### Crystals of space group Pmn2_1: lattice parameter b, density of states near the Fermi level and lattice parameter c

Using SCAN as implemented in VASP 6.6.1, the lattice parameter b, density of states near the Fermi level and lattice parameter c of 6 crystals of space group Pmn2_1 were calculated. The results are shown below.

\begin{tabular}{lrrr}
\hline
crystal & b (Å) & DOS within 0.2 eV of the Fermi level (states/eV per atom) & c (Å) \\
\hline
CrCS & 5.43 & 0.63 & 4.2566 \\
HfTiSiC & 6.99 & 0.42 & 5.2926 \\
ZrPtGe2 & 6.21 & 0.39 & 5.6234 \\
TiPtSiGe & 5.51 & 0.35 & 6.2579 \\
AuPdGe2 & 5.59 & 0.35 & 6.4281 \\
AuIrGe2 & 5.74 & 0.31 & 6.1170 \\
\hline
\end{tabular}

CrCS shows the highest density of states near the Fermi level in the table (0.63 states/eV per atom), while the lowest belongs to AuIrGe2 (0.31 states/eV per atom). In general, the density of states near the Fermi level tends to be lower where the lattice parameter c is larger, though not in every case. AuPdGe2 goes against this trend. Its lattice parameter c is larger than that of AuIrGe2, 6.4281 Å against 6.1170 Å. Yet its density of states near the Fermi level is higher, 0.35 states/eV per atom against 0.31 states/eV per atom.